The table below gives the surface energy and mean nearest-neighbour distance for 7 films with (010) faces. All numbers come from PET-OMat-S calculations run in UPET 0.3.1.

| crystal | crystal structure | film | surface energy (J/m²) | mean nearest-neighbour distance (Å) |
|---|---|---|---|---|
| PdPt5Ge3(010) | Amm2 | 17.6 Å | 1.174 | 2.511 |
| SrN6(010) | Fddd | 5.7 Å | 0.245 | 1.384 |
| FeSb2(010) | Pnnm | 9.6 Å | 0.871 | 2.562 |
| GaInN2(010) | Cm | 6.7 Å | 1.312 | 1.965 |
| TaAl(010) | Cmmm | 6.3 Å | 1.951 | 2.806 |
| AgBiS(010) | Pnma | 8.8 Å | 0.297 | 2.487 |
| W3Si4Ge2(010) | Fmm2 | 20.6 Å | 1.601 | 2.588 |

TaAl(010) has a mean nearest-neighbour distance of 2.806 Å. This is the largest mean nearest-neighbour distance in the table. SrN6(010) has the smallest mean nearest-neighbour distance, at 1.384 Å. The columns for surface energy and mean nearest-neighbour distance show a trend. The mean nearest-neighbour distance mostly increases as the surface energy increases. One exception can be seen when GaInN2(010) is compared with FeSb2(010). GaInN2(010) has the higher surface energy, 1.312 J/m² against 0.871 J/m². But its mean nearest-neighbour distance is smaller, 1.965 Å against 2.562 Å.